This memo covers 11 crystals that contain hafnium. For each, volume per atom and density were calculated with PET-MAD-S 1.6, using UPET 0.3.1.

| crystal | volume per atom (Å³) | density (g/cm³) |
|---|---|---|
| Zr3HfRe8 (P3m1) | 17.38 | 15.462 |
| Hf2CN (P-3m1) | 12.03 | 13.220 |
| HfO2 (P2_12_12) | 10.86 | 10.727 |
| HfTi2TaN4 (I-4m2) | 10.35 | 10.248 |
| Hf3Ga2PC4 (R3m) | 12.80 | 9.780 |
| ZrHfVN3 (P-3m1) | 10.84 | 9.262 |
| HfVZn6 (P4/mmm) | 14.67 | 8.796 |
| HfSi2 (Fddd) | 15.99 | 8.123 |
| ZrHfSi2 (P2_1/c) | 17.31 | 7.816 |
| HfTiO4 (P2_1) | 10.64 | 7.550 |
| Hf4SeS7 (R3m) | 23.47 | 5.999 |

The density ranges from 5.999 g/cm³ for Hf4SeS7 to 15.462 g/cm³ for Zr3HfRe8. No clear link between the density and the volume per atom appears in these results. The density of a crystal equals its mean atomic mass over its volume per atom. In units of u and Å³, this ratio times 1.6605 is the density in g/cm³.